Calculated density of states near the Fermi level, band gap and density of crystals that contain antimony

This table gives calculated values of density of states near the Fermi level, band gap and density for 15 crystals that contain antimony. The calculations were done with r2SCAN in VASP.

| crystal | structure | DOS within 0.2 eV of the Fermi level (states/eV per atom) | band gap (eV) | density (g/cm³) |
|---|---|---|---|---|
| LaYSb2 | P4/mmm | 0.087 | 0.0 | 6.0 |
| GaInSbAs | P3m1 | 0.081 | 0.0 | 5.5 |
| B4Sb2PN | R3m | 0.058 | 0.0 | 5.0 |
| SbSe3 | P4/mmm | 0.554 | 0.0 | 6.1 |
| SrAg4Sb2 | R-3m | 0.131 | 0.0 | 7.7 |
| MoSb | WC type | 0.430 | 0.0 | 9.1 |
| MgHgSb | half-Heusler | 0.612 | 0.0 | 7.2 |
| NaCu4Sb2 | R-3m | 0.235 | 0.0 | 6.6 |
| Ga2SbP | P4/mmm | 0.512 | 0.0 | 5.9 |
| DyNiSb | half-Heusler | 2.576 | 0.0 | 9.0 |
| Ga2SbAs | R3m | 0.016 | 0.0 | 5.4 |
| NaHgSb | P4/nmm | 0.231 | 0.0 | 6.9 |
| CuAuBiSb | P3m1 | 0.388 | 0.0 | 10.9 |
| AlBSbAs | Pmm2 | 0.035 | 0.0 | 4.7 |
| ErSb | rock salt | 3.616 | 0.0 | 8.0 |

The highest density in this table is that of CuAuBiSb, 10.9 g/cm³, while the lowest is that of AlBSbAs, 4.7 g/cm³. There is a tendency here: the higher the density of states near the Fermi level, the higher the density. It does not hold for every pair. Compared with SrAg4Sb2, Ga2SbP has the higher density of states near the Fermi level (0.512 states/eV per atom against 0.131 states/eV per atom), yet its density of 5.9 g/cm³ is lower than the 7.7 g/cm³ of SrAg4Sb2. Splitting the table in two is useful here: the 3 crystals that contain arsenic average 5.2 g/cm³ in density, and the others average 7.4 g/cm³.